**Data on arsenic vacancies in crystals that contain arsenic: outward shift of the neighbours and maximum shift of a host atom**

The table below lists the outward shift of the neighbours and maximum shift of a host atom of 10 arsenic vacancies in crystals that contain arsenic, calculated with PBE in the unnamed code.

| crystal | crystal structure | defect | mean outward shift of neighbours (Å) | max. shift of a host atom (Å) |
|---|---|---|---|---|
| Nb4AsP3 | C2 | As vacancy, cell of 31 atoms | −0.030 | 0.06 |
| Ca3VAs2C | P-6m2 | As vacancy, cell of 27 atoms | 0.049 | 0.17 |
| GaAlAs2 | R3m | As vacancy (next to 1 Al and 3 Ga), cell of 63 atoms | −0.221 | 0.26 |
| In6Sb2As3P | P3m1 | As vacancy (site 1 of 3), cell of 35 atoms | 0.225 | 0.26 |
| In3AsP2 | P3m1 | As vacancy, cell of 23 atoms | −0.151 | 0.31 |
| TaAsBr | – | As vacancy, sheet, cell of 35 atoms | −0.091 | 0.38 |
| GaInSbAs | P3m1 | As vacancy (next to 4 In), cell of 35 atoms | −0.362 | 0.43 |
| Al4GaAs4P | R3m | As vacancy (site 3 of 4), cell of 39 atoms | −0.220 | 0.45 |
| GaIn2As3 | Cm | As vacancy (site 1 of 6), cell of 35 atoms | −0.124 | 0.59 |
| BaPd2As2 | I4/mmm | As vacancy, cell of 24 atoms | 0.490 | 0.61 |

No clear connection between maximum shift of a host atom and outward shift of the neighbours appears in these data. The maximum shift of a host atom ranges from 0.06 Å for the As vacancy in Nb4AsP3 to 0.61 Å for the As vacancy in BaPd2As2.